# Table of density of states near the Fermi level and volume per atom for crystals that contain tantalum

This entry gives the calculated density of states near the Fermi level and volume per atom for 14 crystals that contain tantalum, obtained with r2SCAN in the unnamed code. Unlike the other columns, the mean atomic mass follows directly from the formula, not from the calculations.

| crystal | structure | DOS within 0.2 eV of the Fermi level (states/eV per atom) | volume per atom (Å³) | mean atomic mass (u) |
|---|---|---|---|---|
| Ta3Ag | Cu3Au type | 1.12 | 17.70 | 163 |
| Ta4W3 | R-3m | 0.85 | 17.56 | 182 |
| TaNbW2 | Heusler | 0.71 | 16.80 | 160 |
| TaGe | P2_13 | 0.28 | 16.67 | 127 |
| Ta4Al3 | P6/mmm | 0.73 | 16.55 | 115 |
| TaNb3P4 | R-3m | 0.72 | 16.21 | 73 |
| TaMo3 | P4/mmm | 0.46 | 16.15 | 117 |
| TaWGe | I4mm | 0.66 | 16.15 | 146 |
| TaSi | CsCl type | 0.75 | 15.39 | 105 |
| Ti2TaWSi4 | Pmm2 | 0.43 | 15.04 | 72 |
| TaNbCo6 | P-6m2 | 0.78 | 11.67 | 78 |
| Hf2Ta3N5 | Amm2 | 0.46 | 11.20 | 97 |
| TaSi3C4 | Cm | 0.28 | 10.83 | 39 |
| TaWN2 | Pmm2 | 0.38 | 10.46 | 98 |

The mean atomic mass and the volume per atom mostly rise together: a higher mean atomic mass usually comes with a larger volume per atom. One exception involves TaWN2 and Ti2TaWSi4. The mean atomic mass of TaWN2 (98 u) exceeds that of Ti2TaWSi4 (72 u), while its volume per atom (10.46 Å³) is smaller than that of Ti2TaWSi4 (15.04 Å³). The table places Ta3Ag at the top in volume per atom with 17.70 Å³ and TaWN2 at the bottom with 10.46 Å³.